# Survey of point defects in crystals that contain tungsten: maximum atomic spin moment and maximum gap near the Fermi level

Each of the 8 point defects in crystals that contain tungsten in the table has its maximum atomic spin moment and maximum gap near the Fermi level from a calculation with HSE06, run in VASP. All calculations start from structures that had been relaxed with PBEsol.

<table>
<tr><th>crystal</th><th>crystal structure</th><th>defect</th><th>max. spin moment of an atom (μB)</th><th>max. gap near the Fermi level (eV)</th></tr>
<tr><td>W2MoSe3S3</td><td>–</td><td>11.1% P, sheet</td><td>0.1</td><td>1.679</td></tr>
<tr><td>WTe2</td><td>–</td><td>12.5% Sb, sheet</td><td>0.2</td><td>0.650</td></tr>
<tr><td>HfWO5</td><td>Pmm2</td><td>5% N</td><td>0.2</td><td>0.896</td></tr>
<tr><td>WO3</td><td>P-42_1m</td><td>25% Bi</td><td>0.2</td><td>0.822</td></tr>
<tr><td>WSeS</td><td>–</td><td>N-doped, sheet, cell of 36 atoms</td><td>0.2</td><td>1.435</td></tr>
<tr><td>WMoO6</td><td>P4mm</td><td>16.7% N</td><td>0.5</td><td>0.215</td></tr>
<tr><td>WS2</td><td>–</td><td>14.3% V, sheet</td><td>0.7</td><td>1.157</td></tr>
<tr><td>Na2WO4</td><td>spinel</td><td>W vacancy, cell of 55 atoms</td><td>1.3</td><td>3.352</td></tr>
</table>

Sorting by maximum gap near the Fermi level leaves the maximum atomic spin moment without a recognisable pattern.